### Table of effective electron mass and mean nearest-neighbour distance for crystals that contain antimony

Using Quantum ESPRESSO 7.5 with PBEsol, we calculated the effective electron mass and mean nearest-neighbour distance for 9 crystals that contain antimony. The table shows what came out. Unlike the other columns, the mean atomic mass is not calculated here but taken from the formula.

| crystal | electron mass (mₑ) | mean nearest-neighbour distance (Å) | mean atomic mass (u) |
|---|---|---|---|
| AlGaSbAs (R3m) | 0.08 | 2.5071 | 73 |
| AlGa2Sb2P (I-4m2) | 0.18 | 2.5277 | 73 |
| CuSbS2 (P3m1) | 0.22 | 2.3374 | 62 |
| MgVSbO6 (Cm) | 3.64 | 1.8423 | 33 |
| Ga3SbP2 (I-4m2) | 0.08 | 2.4217 | 65 |
| CuAgSb2S4 (Pmn2_1) | 0.56 | 2.3718 | 68 |
| Ga3SbAsP (Cm) | 0.04 | 2.4196 | 73 |
| Al2Ga2Sb3As (P-4m2) | 0.15 | 2.5925 | 79 |
| SbAsO4 (I4_1/a) | 0.58 | 1.8216 | 43 |

Of the crystals in the table, MgVSbO6 has the largest effective electron mass, at 3.64 mₑ, and Ga3SbAsP has the smallest effective electron mass, at 0.04 mₑ. On the whole, the effective electron mass goes down as the mean atomic mass goes up: where the mean atomic mass is higher, the effective electron mass tends to be smaller. AlGa2Sb2P and Ga3SbP2 go against this. Although AlGa2Sb2P has the higher mean atomic mass of the two, 73 u against 65 u, its effective electron mass is larger, 0.18 mₑ against 0.08 mₑ. Among the crystals that contain gallium, 5 in all, the mean effective electron mass is 0.11 mₑ, while the remaining crystals average 1.25 mₑ.